### Table: volume per atom and maximum zone-centre phonon frequency without LO shift for crystals of space group P-6m2

Calculations with GFN1-xTB in tblite 0.8.0 have now been completed for 9 crystals of space group P-6m2, and the table presents the resulting volume per atom and maximum zone-centre phonon frequency without LO shift. The mean atomic mass is not a calculated result. It follows directly from the formula.

| crystal | mean atomic mass (u) | volume per atom (Å³) | max. phonon at Γ, no LO shift (cm⁻¹) |
|---|---|---|---|
| WSeS | 98.3 | 17.851 | 444.07 |
| TaWMo2Se8 | 99.0 | 19.345 | 300.44 |
| NiRu11 | 97.5 | 14.004 | 218.66 |
| ZrW3Se8 | 106.2 | 20.065 | 299.42 |
| W2Se3S | 106.1 | 18.329 | 415.16 |
| ZrWSe4 | 98.5 | 21.287 | 271.03 |
| TaMo3S8 | 60.4 | 17.648 | 407.25 |
| PbC11 | 28.3 | 12.100 | 2446.46 |
| TiWMo2Se8 | 87.9 | 19.506 | 296.42 |

A rough rule holds in this set. A larger volume per atom tends to come with a higher mean atomic mass. Treat it as a tendency only. Here is a case that breaks the rule. ZrWSe4 has a volume per atom of 21.287 Å³, W2Se3S one of 18.329 Å³. So the volume per atom is larger for ZrWSe4. Its mean atomic mass is 98.5 u, though, and that is lower than 106.1 u for W2Se3S. For ZrWSe4 the volume per atom is 21.287 Å³. No crystal in the table goes above that. For PbC11 it is 12.100 Å³, and none goes below. A similar volume per atom does not mean a similar mean atomic mass. WSeS and TaMo3S8 show this. The volume per atom is 17.851 Å³ against 17.648 Å³, but the mean atomic mass is 98.3 u against 60.4 u.